The table below listed the maximum gap near the Fermi level and substitution energy of 7 gallium-doped crystals, all calculated with PBE+D3(BJ) in GPAW.

| crystal | crystal structure | defect | max. gap near the Fermi level (eV) | substitution energy (eV) |
|---|---|---|---|---|
| Mo2SeS3 | R3m | Ga-doped, cell of 24 atoms | 0.681 | 4.44 |
| MgCl2 | CdI2 type | Ga-doped, cell of 27 atoms | 2.605 | 3.58 |
| ZrSnS4 | P3m1 | Ga-doped, cell of 24 atoms | 0.545 | 0.83 |
| SnS2 | CdI2 type | Ga-doped, cell of 27 atoms | 1.038 | 0.78 |
| Sn2SeS3 | P3m1 | Ga-doped, +1% biaxial strain in the (0001) plane, cell of 24 atoms | 0.444 | 0.75 |
| SnSeS | Cm | Ga-doped, cell of 24 atoms | 0.519 | 0.65 |
| PtSnSeS3 | Pm | Ga-doped, cell of 24 atoms | 0.261 | 0.20 |

Crystals with a higher substitution energy mostly had a larger maximum gap near the Fermi level as well, though the tendency was not strict. For Ga-doped Mo2SeS3 compared with Ga-doped MgCl2, the tendency was reversed. The substitution energy was 4.44 eV against 3.58 eV, while the maximum gap near the Fermi level was 0.681 eV against 2.605 eV, so Ga-doped Mo2SeS3 had the higher substitution energy and still the smaller maximum gap near the Fermi level. At one end of the range stood Ga-doped Mo2SeS3, with a substitution energy of 4.44 eV, the highest substitution energy in the table. At the other end stood Ga-doped PtSnSeS3, with 0.20 eV. The defect energies were computed for neutral defects, with atoms exchanged with the pure elements.